### Table of band gap and electron affinity for films that contain sulfur

The band gap and electron affinity given here for 11 films that contain sulfur are results of PBE+D3(BJ) calculations run in SIESTA.

| crystal | crystal structure | film | band gap (eV) | electron affinity (eV) |
|---|---|---|---|---|
| Li2SO4(001) | P2_1/c | 8.0 Å | 5.9 | 1.277 |
| Ba2SO(11-20) | R-3m | 8.3 Å | 2.6 | 0.517 |
| Cd2SeS(11-20) | P3m1 | 4.3 Å | 2.4 | 3.665 |
| ZnHgSeS(11-20) | P3m1 | 4.1 Å | 2.4 | 3.719 |
| Zn2Cd2TeS3(11-20) | – | 8 Å, Te at the surface | 2.4 | 3.384 |
| MgCdSeS(11-20) | P3m1 | 12.5 Å | 2.3 | 3.922 |
| CdZnS2(11-20) | R3m | 6.0 Å | 2.2 | 3.737 |
| CdHgS2(11-20) | P3m1 | 4.2 Å | 2.2 | 3.843 |
| CdS(10-10) | wurtzite | 10.7 Å | 1.6 | 4.391 |
| BaS2(001) | Cmcm | 15.0 Å | 0.7 | 2.906 |
| In2CuPS2(100) | I-4m2 | 8.0 Å | 0.3 | 4.398 |

A larger electron affinity mostly goes with a smaller band gap in this table. Compared with BaS2(001), MgCdSeS(11-20) goes against the tendency. Its electron affinity is larger (3.922 eV against 2.906 eV), but its band gap is larger (2.3 eV against 0.7 eV).